For 13 crystals that contain zirconium, PBEsol calculations in CP2K yield the effective electron mass and effective hole mass shown in the table. Before these runs, PBE relaxes each crystal structure. The calculations do not produce the mean atomic mass. The formula determines it.

\begin{tabular}{lrrrr}
\hline
crystal & structure & electron mass (mₑ) & mean atomic mass (u) & hole mass (mₑ) \\
\hline
ZrHfSn2Pb4O12 & Amm2 & 0.43 & 76.4 & 0.6 \\
PbZrO3 & I4/mcm & 0.29 & 69.3 & 0.7 \\
PbZrO3 & I4/m & 0.40 & 69.3 & 1.1 \\
ZrTiPb2O6 & P4/mmm & 0.26 & 64.9 & 0.4 \\
Ba3ZrSnPbO9 & Amm2 & 0.23 & 64.9 & 1.1 \\
Zr3HfS8 & Amm2 & 0.27 & 59.1 & 0.4 \\
Zr5SnN8 & R-3m & 0.38 & 49.1 & 0.6 \\
Zr2Sn3O10 & Cmmm & 0.36 & 46.6 & 1.9 \\
SrZrO3 & I4/mcm & 0.65 & 45.4 & 2.2 \\
ZrHfTiGeO8 & I-4 & 2.28 & 43.2 & 2.1 \\
ZrHfSi2O8 & Pm & 1.82 & 37.8 & 2.5 \\
Zr2TiSiO8 & Cmmm & 1.40 & 32.2 & 2.0 \\
ZrSiO4 & C2 & 1.24 & 30.6 & 1.5 \\
\hline
\end{tabular}

- A larger effective electron mass usually goes with a larger effective hole mass in this set.
- The trend fails for ZrHfSn2Pb4O12 against Ba3ZrSnPbO9: ZrHfSn2Pb4O12 leads in effective electron mass (0.43 mₑ against 0.23 mₑ), but its effective hole mass is smaller (0.6 mₑ against 1.1 mₑ).
- The effective electron mass ranges from 0.23 mₑ for Ba3ZrSnPbO9 up to 2.28 mₑ for ZrHfTiGeO8.
- The 3 crystals that contain silicon have a mean effective electron mass of 1.49 mₑ, the others 0.55 mₑ.